Calculations with PBEsol in Quantum ESPRESSO provided the Debye temperature and band gap of the 12 crystals of four elements collected in the following table.

```
crystal     structure  elastic Debye temperature (K)  band gap (eV)
Sr2MgSO6        Fm-3m                         669.38            2.3
In4SbAs2P         R3m                         227.73            0.0
BiCN2F           Cmcm                         344.62            1.5
Ga4SbAs2P         R3m                         311.67            0.0
Al2InAsP2       I-4m2                         378.48            1.4
TiSiN2O            Cc                         546.36            2.5
YScP2O8         I-4m2                         624.27            4.4
ZnAlAsSe          R3m                         322.95            1.3
ScCu2IN2        P-6m2                         361.32            0.0
AlHgAsSe          R3m                         228.37            0.2
CaMgC2O6          R-3                         599.71            5.1
Al3In2As4P       Imm2                         322.27            1.0
```

- Crystals with a higher Debye temperature generally have a larger band gap as well, although the relation is not strict.
- ScCu2IN2 and Al3In2As4P do not follow the tendency. The Debye temperature is 361.32 K for ScCu2IN2 and 322.27 K for Al3In2As4P, so higher for ScCu2IN2, while the band gap of ScCu2IN2 (0.0 eV) is smaller than that of Al3In2As4P (1.0 eV).
- Among the crystals in the table, 4 contain oxygen. Their mean Debye temperature is 609.93 K, compared with 312.18 K for the remainder.
- The Debye temperature ranges from 227.73 K for In4SbAs2P to 669.38 K for Sr2MgSO6.